**The work function, density of states near the Fermi level and mean nearest-neighbour distance of films that contain niobium**

Calculations with the unnamed code at the PBEsol level furnish the work function, density of states near the Fermi level and mean nearest-neighbour distance of the 20 films that contain niobium collected in the following table.

\begin{tabular}{lrrrrr}
\hline
crystal & crystal structure & film & work function (eV) & DOS within 0.2 eV of the Fermi level (states/eV per atom) & mean nearest-neighbour distance (Å) \\
\hline
TaNbC(11-20) & – & 9 Å, Ta at the surface & 3.556 & 0.59 & 2.122 \\
Ti3Nb2W5C10(11-20) & – & 8 Å, Nb at the surface & 4.381 & 0.56 & 2.092 \\
ZrTaNb2N4(11-20) & P3m1 & 4.5 Å & 3.938 & 0.76 & 2.029 \\
NbWCN(11-20) & P3m1 & 5.8 Å & 4.353 & 0.63 & 2.077 \\
TaNbAl6(010) & C2/m & 3.8 Å & 4.253 & 1.00 & 2.648 \\
ZrNbN2(11-20) & P-6m2 & 4.6 Å & 3.708 & 0.78 & 2.038 \\
NbC(110) & zinc blende & 6.8 Å & 3.982 & 0.33 & 2.022 \\
TaNb(010) & Cmmm & 4.6 Å & 4.613 & 1.36 & 2.688 \\
Ta2NbWMo2(010) & Cmm2 & 6.9 Å & 4.829 & 0.95 & 2.723 \\
NbB(001) & Cmcm & 6.3 Å & 3.613 & 0.34 & 2.041 \\
TaNbC2(010) & R-3m & 9.4 Å & 3.995 & 0.39 & 2.155 \\
Nb2W(001) & I4/mmm & 19.4 Å & 3.934 & 1.05 & 2.749 \\
Ti5NbN6(100) & C2/m & 13.5 Å & 3.353 & 0.40 & 2.061 \\
NbNi4P2(001) & P4\_2/mnm & 7.0 Å & 4.802 & 0.79 & 2.251 \\
Nb2Ni(100) & I4/mcm & 12.3 Å & 3.774 & 1.17 & 2.524 \\
NbMnSi2(001) & P2\_1 & 14.3 Å & 3.603 & 0.64 & 2.348 \\
NbN(11-20) & WC type & 7.3 Å & 4.100 & 0.58 & 2.131 \\
Nb5V2(100) & C2/m & 4.6 Å & 3.864 & 1.09 & 2.453 \\
TaNb3Ru4(010) & – & 12 Å, Nb at the surface & 4.474 & 0.87 & 2.615 \\
NbPSe(001) & Immm & 12.4 Å & 4.942 & 0.41 & 2.507 \\
\hline
\end{tabular}

At 2.749 Å, the mean nearest-neighbour distance of Nb2W(001) is the largest in the table, whereas that of NbC(110), at 2.022 Å, is the smallest. Taken as a whole, the table shows the mean nearest-neighbour distance increasing with the density of states near the Fermi level, albeit not in every case. Compare ZrTaNb2N4(11-20) with TaNbC2(010). With 0.76 states/eV per atom against 0.39 states/eV per atom, ZrTaNb2N4(11-20) has a higher density of states near the Fermi level, yet its mean nearest-neighbour distance of 2.029 Å is smaller than the 2.155 Å of TaNbC2(010). The tendency is also broken by ZrNbN2(11-20) and NbPSe(001). Of the two, ZrNbN2(11-20) has the higher density of states near the Fermi level, 0.78 states/eV per atom as against 0.41 states/eV per atom, while its mean nearest-neighbour distance (2.038 Å) is nonetheless smaller than that of NbPSe(001) (2.507 Å).